**Point defects in crystals that contain aluminium compared by maximum atomic spin moment and gap between filled and empty levels**

Each row is one of 7 point defects in crystals that contain aluminium. The columns give maximum atomic spin moment and gap between filled and empty levels. Every value was calculated with HSE06, using VASP 6.6.1. The geometries are r2SCAN-relaxed.

```
crystal     crystal structure                                      defect  max. spin moment of an atom (μB)  gap between filled and empty levels (eV)
ScAl3O6                    R3                  Ca-doped, cell of 40 atoms                             0.146                                       0.0
ScAl2GaN4                  Pm                  Cd-doped, cell of 32 atoms                             0.218                                       0.2
AlGa5N6                  P31m                                     5.56% C                             0.253                                       0.0
Al2CuAsSe2              I-4m2                  Sb-doped, cell of 30 atoms                             0.331                                       0.7
YAlO3                    Pnma                  Sn-doped, cell of 40 atoms                             0.401                                       1.2
AlN                  wurtzite    far pair of Na dopants, cell of 48 atoms                             0.529                                       1.1
AlIn2N3                  P3m1  In vacancy (site 2 of 4), cell of 35 atoms                             0.620                                       0.6
```

The trend is positive. A larger maximum atomic spin moment usually comes with a larger gap between filled and empty levels. The In vacancy in AlIn2N3 goes against this trend. Its maximum atomic spin moment is larger than that of Sn-doped YAlO3, 0.620 μB against 0.401 μB. Yet its gap between filled and empty levels is smaller, 0.6 eV against 1.2 eV.